Table of density of states near the Fermi level and work function for films with (110) faces that contain platinum

Listed here are 14 films with (110) faces that contain platinum together with their density of states near the Fermi level and work function, each obtained from an r2SCAN calculation in the unnamed plane-wave code. The crystal structures had been relaxed with PBEsol before these calculations.

```
crystal	crystal structure	film	DOS within 0.2 eV of the Fermi level (states/eV per atom)	work function (eV)
Zn4NiCuPt2(110)	–	9 Å, Cu at the surface	0.286	4.86
PtSn4(110)	Ccce	11.2 Å	0.415	4.22
Zn2NiPt(110)	Pmmm	6.4 Å	0.487	4.96
MnFeNiPt(110)	P4mm	5.7 Å	0.615	4.63
MnCoNiPt(110)	–	8 Å, Mn at the surface	0.660	4.76
CoCuPt2(110)	Pmmm	8.6 Å	0.681	5.12
MnCo2Ni2Pt2W(110)	–	8 Å, W at the surface	0.716	5.11
MnCo2Ni2CuPt2(110)	–	8 Å, Cu at the surface	0.723	4.92
MnFeCo2Ni2Pt2(110)	–	8 Å, Fe at the surface	0.724	5.02
FeCo2Pt(110)	Pmmm	8.4 Å	0.806	5.00
Ni5Pt2W3(110)	–	9 Å, Pt at the surface	0.937	4.94
Ni6PdPt(110)	–	8 Å, Pt at the surface	1.015	5.02
VNiPt(110)	Pmmm	8.5 Å	1.062	5.10
Ni5Pd3Pt2(110)	–	9 Å, Pt at the surface	1.135	5.31
```

The work function ranges from 4.22 eV for PtSn4(110) to 5.31 eV for Ni5Pd3Pt2(110). Taken as a whole, the table shows a tendency for the density of states near the Fermi level to be higher in crystals whose work function is larger. For CoCuPt2(110) (work function 5.12 eV, density of states near the Fermi level 0.681 states/eV per atom) and Ni5Pt2W3(110) (work function 4.94 eV, density of states near the Fermi level 0.937 states/eV per atom), the tendency fails: the larger work function belongs to CoCuPt2(110), yet its density of states near the Fermi level is lower.